Lattice parameter a and formation energy in a set of crystals with the cubic perovskite structure

The following table covers 14 crystals with the cubic perovskite structure. Their lattice parameter a and formation energy are not measured values but results of SCAN calculations that I carried out with VASP 6.6.1.

<table>
<tr><th>crystal</th><th>a (Å)</th><th>formation energy (eV/atom)</th></tr>
<tr><td>CsHgF3</td><td>4.581</td><td>−2.1687</td></tr>
<tr><td>SnPbO3</td><td>4.073</td><td>−1.5251</td></tr>
<tr><td>SrSnO3</td><td>4.059</td><td>−2.4790</td></tr>
<tr><td>BaSnO3</td><td>4.127</td><td>−2.5039</td></tr>
<tr><td>CsCdF3</td><td>4.473</td><td>−2.7212</td></tr>
<tr><td>BaTiS3</td><td>4.821</td><td>−1.8936</td></tr>
<tr><td>BaTiO3</td><td>4.005</td><td>−3.4447</td></tr>
<tr><td>MgSnO3</td><td>3.978</td><td>−1.6845</td></tr>
<tr><td>BaRuO3</td><td>4.013</td><td>−2.1024</td></tr>
<tr><td>KNbO3</td><td>4.023</td><td>−2.7213</td></tr>
<tr><td>CaSnO3</td><td>4.013</td><td>−2.3570</td></tr>
<tr><td>BaTaO3</td><td>4.094</td><td>−3.1318</td></tr>
<tr><td>MgTaO3</td><td>3.961</td><td>−2.4244</td></tr>
<tr><td>BaMoO3</td><td>4.043</td><td>−2.6340</td></tr>
</table>

Of the crystals in the table, BaTiS3 has the largest lattice parameter a (4.821 Å) and MgTaO3 the smallest (3.961 Å). The lattice parameter a does not follow the formation energy in any evident way here. Each step down the group in MgSnO3 3.978 Å, CaSnO3 4.013 Å, SrSnO3 4.059 Å, BaSnO3 4.127 Å brings an increase in lattice parameter a.